Here we compare 9 crystals that contain chromium. For each one the table gives the Young's modulus, entropy at 298 K and heat capacity at 300 K. The values come from PET-OMAD-S calculations in UPET 0.3.1.

<table>
<tr><th>crystal</th><th>structure</th><th>Young's modulus (GPa)</th><th>entropy at 298 K (J/(K·mol of atoms))</th><th>isobaric heat capacity at 300 K (J/(K·mol of atoms))</th></tr>
<tr><td>CrSi2</td><td>P6_222</td><td>345</td><td>17.9</td><td>20.6</td></tr>
<tr><td>CrMo3</td><td>Fm-3m</td><td>237</td><td>27.9</td><td>23.2</td></tr>
<tr><td>CrMo</td><td>CsCl type</td><td>243</td><td>25.9</td><td>22.9</td></tr>
<tr><td>VCr3</td><td>Fm-3m</td><td>194</td><td>23.1</td><td>22.4</td></tr>
<tr><td>VCr</td><td>CsCl type</td><td>104</td><td>25.1</td><td>22.8</td></tr>
<tr><td>CrSi2</td><td>P6_422</td><td>345</td><td>17.9</td><td>20.6</td></tr>
<tr><td>Cr3Si</td><td>Pm-3n</td><td>387</td><td>19.6</td><td>21.3</td></tr>
<tr><td>Cr3W</td><td>Fm-3m</td><td>263</td><td>25.6</td><td>22.8</td></tr>
<tr><td>Cr3Mo</td><td>Fm-3m</td><td>245</td><td>24.5</td><td>22.7</td></tr>
</table>

As a rule, a higher entropy at 298 K comes with a higher heat capacity at 300 K. The rule is a tendency, not a law.